For 9 point defects in crystals that contain lanthanum, the substitution energy and distance to the site's neighbours given below were calculated with PBE using VASP 6.6.1.

| crystal | crystal structure | defect | substitution energy (eV) | mean distance to neighbours (Å) |
|---|---|---|---|---|
| La2Mg17 | P6_3/mmc | Cd-doped, cell of 38 atoms | -0.388 | 3.23 |
| LaB4C2 | Amm2 | S-doped, cell of 28 atoms | -0.193 | 2.58 |
| LaZn | CsCl type | Al-doped, cell of 32 atoms | -0.090 | 3.27 |
| LaYAl4 | F-43m | Zr-doped, cell of 24 atoms | 0.137 | 3.27 |
| LaC2 | I4/mmm | Ce-doped, cell of 24 atoms | 0.204 | 2.77 |
| LaHg | CsCl type | Sc-doped, cell of 32 atoms | 0.502 | 3.21 |
| LaLuO3 | P3m1 | Sc-doped, cell of 30 atoms | 0.628 | 2.07 |
| LaIrSi3 | I4mm | Sr-doped, cell of 25 atoms | 1.130 | 3.29 |
| Li3LaSeC | P3m1 | As-doped, cell of 24 atoms | 1.837 | 2.61 |

Of all entries, the largest distance to the site's neighbours belongs to Sr-doped LaIrSi3 (3.29 Å) and the smallest distance to the site's neighbours to Sc-doped LaLuO3 (2.07 Å). In these crystals, the distance to the site's neighbours and the substitution energy do not appear to be related in any clear way. The mean distance to the site's neighbours is 2.65 Å for the 3 crystals that contain carbon and 3.06 Å for all other crystals in the table. The distance to the site's neighbours hardly distinguishes S-doped LaB4C2 from As-doped Li3LaSeC, at 2.58 Å and 2.61 Å, whereas the substitution energy differs clearly: -0.193 eV against 1.837 eV.

The defects are neutral, and their energies refer to atoms exchanged with the pure elements.